### Crystals of space group P-6m2: maximum atomic spin moment, density, volume per atom and formation energy

For 9 crystals of space group P-6m2, we calculated the maximum atomic spin moment, density, volume per atom and formation energy with PBE+D3(BJ) as implemented in VASP.

```
crystal     max. spin moment of an atom (μB)  density (g/cm³)  volume per atom (Å³)  formation energy (eV/atom)
Sc2CuSeS3                               0.15            3.731                 20.89                      -1.324
V2WMoS8                                 0.70            5.229                 16.89                      -0.984
VSbO4                                   0.53            5.478                 11.96                      -1.192
NbReMo2S8                               0.36            5.732                 17.56                      -0.882
TiIn2Bi2As                              1.05            6.488                 32.86                       0.196
VBiSe4                                  1.02            6.933                 22.98                      -0.234
MoSbF                                   1.73            7.202                 18.19                      -0.389
TaVMo2Se8                               0.83            7.292                 20.03                      -0.704
TiWTe2S2                                0.21            7.410                 20.58                      -0.656
```

The density is highest for TiWTe2S2 and lowest for Sc2CuSeS3. A higher formation energy generally goes with a higher density, although not in every case. TiIn2Bi2As and TaVMo2Se8 run against this tendency. TiIn2Bi2As has the higher formation energy of the two (0.196 eV/atom against -0.704 eV/atom), yet its density is lower (6.488 g/cm³ against 7.292 g/cm³). Another counterexample is VBiSe4. Although its formation energy (-0.234 eV/atom) is higher than that of TiWTe2S2 (-0.656 eV/atom), its density (6.933 g/cm³) is lower than that of TiWTe2S2 (7.410 g/cm³). The 4 crystals that contain sulfur have a mean density of 5.526 g/cm³, compared with 6.679 g/cm³ for the others.